Density and minimum optical phonon frequency of crystals of space group R-3c

Each row is one of 12 crystals of space group R-3c, with its calculated density and minimum optical phonon frequency. The method was PET-OMat-S, and the program was UPET.

| crystal | density (g/cm³) | min. optical phonon at Γ (cm⁻¹) |
|---|---|---|
| ScCoO3 | 5.2 | -198.4 |
| YCoO3 | 6.3 | -32.3 |
| Al5Co | 3.7 | -32.0 |
| KNaBr3 | 3.0 | 20.7 |
| Al5Ru | 4.3 | 70.9 |
| NaNO3 | 2.2 | 74.3 |
| NbAl5 | 3.9 | 145.1 |
| Al2S3 | 2.8 | 162.3 |
| Rh2O3 | 7.8 | 186.6 |
| Sc2O3 | 3.8 | 190.0 |
| CrBO3 | 4.1 | 229.6 |
| AlBO3 | 3.5 | 244.3 |

Across these rows, density and minimum optical phonon frequency vary without a clear pattern. At the top for density stands Rh2O3, with 7.8 g/cm³. At the bottom stands NaNO3, with 2.2 g/cm³. The table lists imaginary frequencies as negative numbers. A structure with such a mode is not stable as given.